# Surface energy, electron affinity and band gap in a set of films that contain silicon

This table gathers calculated surface energy, electron affinity and band gap for 13 films that contain silicon. The calculations were done in VASP 6.6.1 with PBE.

```
crystal          crystal structure    film  surface energy (J/m²)  electron affinity (eV)  band gap (eV)
K2SiF6(110)                  Fm-3m   8.8 Å                   0.18                    1.67          6.611
HfSiO4(110)               I4_1/amd   7.0 Å                   1.21                    3.62          4.221
SiGeO4(110)                 C222_1  10.1 Å                   1.06                    4.56          3.797
Si2CN4(100)                   Aea2   5.5 Å                   1.23                    2.87          3.545
SiO2(100)                   Pna2_1  10.3 Å                   1.93                    4.73          2.228
ZnSiN2(11-20)                 P3m1   6.1 Å                   0.95                    4.11          1.266
SnGeSiC(11-20)                P3m1   3.7 Å                   0.69                    3.99          0.745
SrAl2Si2(11-20)              P-3m1   4.2 Å                   0.77                    3.35          0.723
SiGeN2O(010)                    Cm   4.5 Å                   1.95                    5.73          0.594
BaAl2Si2(010)                 Pnma   8.5 Å                   0.77                    3.23          0.455
SiSnC2(10-10)               P6_3mc   5.8 Å                   1.49                    4.22          0.443
BaLi2Si(100)                  Pmmn   9.3 Å                   0.60                    2.60          0.421
FeSiO3(001)                   C2/c   9.9 Å                   1.28                    4.74          0.221
```

- On the whole, the surface energy goes up with the electron affinity: where the electron affinity is larger, the surface energy tends to be higher too.
- SnGeSiC(11-20) and Si2CN4(100) go against this. Although SnGeSiC(11-20) has the larger electron affinity of the two, 3.99 eV against 2.87 eV, its surface energy is lower, 0.69 J/m² against 1.23 J/m².
- Of the crystals in the table, SiGeN2O(010) has the largest electron affinity, at 5.73 eV, and K2SiF6(110) has the smallest electron affinity, at 1.67 eV.